The following values are calculated, not measured: band gaps for 9 crystals that contain bismuth, obtained with HSE06 in the unnamed plane-wave code. Structural relaxation was carried out separately, with PBE+D3(BJ), prior to these calculations. Unlike the other columns, the mean atomic mass is taken from the formula rather than from any calculation.

```json
[
  {"crystal": "TiBiO3 (R-3)", "mean atomic mass (u)": 61.0, "band gap (eV)": 1.6},
  {"crystal": "AuBiF4 (Cmmm)", "mean atomic mass (u)": 80.3, "band gap (eV)": 2.1},
  {"crystal": "VBiSe2S2 (P3m1)", "mean atomic mass (u)": 80.3, "band gap (eV)": 0.0},
  {"crystal": "VBiSe4 (P-6m2)", "mean atomic mass (u)": 96.0, "band gap (eV)": 0.0},
  {"crystal": "Sc2Bi2Te3Se3 (Cm)", "mean atomic mass (u)": 112.8, "band gap (eV)": 0.8},
  {"crystal": "AuBiS2 (P3m1)", "mean atomic mass (u)": 117.5, "band gap (eV)": 0.0},
  {"crystal": "AuBiBr4 (Cmmm)", "mean atomic mass (u)": 120.9, "band gap (eV)": 1.4},
  {"crystal": "Bi4Te3S3 (R3m)", "mean atomic mass (u)": 131.5, "band gap (eV)": 0.5},
  {"crystal": "Bi4Te3S3 (P2/m)", "mean atomic mass (u)": 131.5, "band gap (eV)": 0.5}
]
```

The band gap does not follow the mean atomic mass in any recognisable pattern here. The 4 crystals that contain sulfur have a mean band gap of 0.2 eV, against 1.2 eV for the others.